Crystals that contain iodine compared by band gaps

For 15 crystals that contain iodine, band gaps were calculated with HSE06@PBE, using GPAW. The results are collected below. Structure relaxation had been done beforehand with LDA. Mean atomic masses are taken from the formulas, not from the calculations.

```
crystal             structure  band gap (eV)  mean atomic mass (u)
NaIO4                  I4_1/a          3.983                  35.6
SnH5CIBr2N2                Pm          1.535                  37.5
Li2ICl                   R-3m          4.269                  44.1
Sr4ICl7                    Pm          5.429                  60.5
Rb3ICl2                 P-6m2          4.535                  75.7
CsICl2                   R-3m          3.207                  82.7
MgSn2I3Br3              P-31m          2.096                  98.0
MgSn2I3Br3               P31m          2.218                  98.0
Pb4ICl7                    Pm          3.888                 100.3
Cs2ICl                   R-3m          5.169                 107.0
Cs2Nb2I3Br3              Amm2          1.443                 107.2
MgSn2I6                 P-31m          1.786                 113.7
AgI                 rock salt          1.357                 117.4
Cs2SnPbI6                P4/m          0.953                 135.3
CsPbI3       cubic perovskite          1.323                 144.2
```

The band gap ranges from 0.953 eV for Cs2SnPbI6 to 5.429 eV for Sr4ICl7. In general, the band gap decreases as the mean atomic mass increases, though not in every case. The trend does not always hold. Cs2ICl has a higher mean atomic mass than SnH5CIBr2N2 (107.0 u against 37.5 u), yet its band gap is larger: 5.169 eV compared with 1.535 eV. Similar mean atomic mass does not mean similar band gap: Cs2ICl and Cs2Nb2I3Br3 have mean atomic masses of 107.0 u and 107.2 u, yet band gaps of 5.169 eV and 1.443 eV.